Computed effective electron mass and minimum direct gap of crystals that contain gallium

Using GPAW with PBE, we calculated the effective electron mass and minimum direct gap of 15 crystals that contain gallium, and the results are collected in the table. Relaxation of the structures had been done with PBEsol ahead of these runs.

```
crystal            electron mass (mₑ)  minimum direct gap (eV)
AlGaSbAs (P3m1)                  0.12                    0.308
Ga6SbAs2P3 (Cm)                  0.08                    0.361
Ga8SbAs6P (Pmm2)                 0.03                    0.423
Ga3SbAsP (Cm)                    0.04                    0.452
AlGaIn2Se6 (P1)                  0.15                    0.825
Y3Sc2GaN6 (Cm)                   0.25                    0.920
ScGaCu2Se4 (I-4)                 0.77                    1.148
GaB2Sb2As (Imm2)                 0.30                    1.194
Ga4InN5 (I-4)                    0.13                    1.281
Ga2CdO4 (R3m)                    0.21                    1.550
GaP (zinc blende)                0.32                    1.962
ScGa2InO6 (P-3m1)                0.30                    2.328
MgSc2Ga2CdO8 (Pm)                0.37                    2.560
Ga2O3 (Ia-3)                     0.23                    2.698
Al3GaO6 (Cm)                     0.35                    4.166
```

Across the table, effective electron mass mostly increases along with minimum direct gap, so a larger minimum direct gap tends to mean a larger effective electron mass. Ga2O3 and ScGaCu2Se4 run against this tendency: Ga2O3 has the larger minimum direct gap of the two (2.698 eV against 1.148 eV), yet its effective electron mass is smaller (0.23 mₑ against 0.77 mₑ). ScGaCu2Se4 has the largest effective electron mass in the table, at 0.77 mₑ, and Ga8SbAs6P the smallest, at 0.03 mₑ. Of the entries, 4 contain scandium. Their mean effective electron mass is 0.42 mₑ, against 0.18 mₑ for the remainder.